Here are 16 crystals that contain fluorine with their maximum atomic spin moments. The values come from r2SCAN calculations run in VASP. The geometries used here were relaxed with PBE+U first. The mean atomic mass is simply taken from each formula and isn't part of the calculated results.

| crystal | structure | mean atomic mass (u) | max. spin moment of an atom (μB) |
|---|---|---|---|
| BaCr2F8 | I422 | 35.8 | 2.90 |
| RbIn2CoF10 | Pmma | 40.3 | 3.22 |
| NaCaNi2F7 | Imma | 28.5 | 1.76 |
| NiCu5F8 | R-3m | 37.7 | 1.73 |
| CsScCoF6 | Imma | 39.0 | 2.76 |
| NaNiRhF6 | P4_2nm | 33.2 | 1.76 |
| Na2CrF6 | P-3 | 23.6 | 1.97 |
| LiMn2F5 | Cmcm | 26.5 | 4.62 |
| Sr2MnAlF9 | P2_1 | 32.9 | 4.59 |
| Sc4Ni3O6F6 | I-43m | 29.8 | 1.72 |
| KFe2F7 | Cmmm | 28.4 | 4.25 |
| Cs3Mn2FeF9 | P6_3/mmc | 49.0 | 4.60 |
| V3CrO6F2 | Amm2 | 28.2 | 2.88 |
| KTi2FeF11 | C2/m | 26.6 | 3.78 |
| VCoCu2F7 | Imma | 33.6 | 2.77 |
| Li10Mn3F16 | R-3m | 18.6 | 4.58 |

There is no clear trend linking maximum atomic spin moment to mean atomic mass among these crystals. Splitting the table: 4 crystals contain manganese, and their mean maximum atomic spin moment is 4.60 μB, against 2.62 μB for the remaining ones.

Look at NaNiRhF6 and Sr2MnAlF9: mean atomic mass of 33.2 u and 32.9 u, nearly equal, maximum atomic spin moment of 1.76 μB and 4.59 μB, clearly not. Of all the crystals here, Sc4Ni3O6F6 has the smallest maximum atomic spin moment, 1.72 μB, and LiMn2F5 the largest, 4.62 μB.